# Calculated elastic constant C33, Debye temperature and elastic constant C13 of crystals that contain nickel

We calculated the elastic constant C33, Debye temperature and elastic constant C13 of 7 crystals that contain nickel with MEAM. The calculations were run in LAMMPS. The results are in the table.

```
crystal	structure	C33 (GPa)	elastic Debye temperature (K)	C13 (GPa)
CoNi4	I4/m	269.93	482.5	155.01
CoNi3	I4/mmm	272.68	484.3	155.86
FeCoNi6	P4/mmm	276.45	482.3	147.26
FeCo4Ni3	P-4m2	279.56	465.4	159.27
Fe7Ni2	P-31m	283.09	371.7	117.50
Ni2Pd	P-3m1	311.14	387.9	118.18
CrNi3	P-6m2	336.39	438.6	100.46
```

Crystals with a higher Debye temperature mostly have a lower elastic constant C33. This is a trend, not a strict rule. CrNi3 does not fit the trend when compared with Fe7Ni2. It has the higher Debye temperature of the two (438.6 K and 371.7 K). However, its elastic constant C33 is higher (336.39 GPa and 283.09 GPa). Of the crystals in the table, 4 contain cobalt. On average, their Debye temperature is 478.6 K. For the remaining ones it is 399.4 K.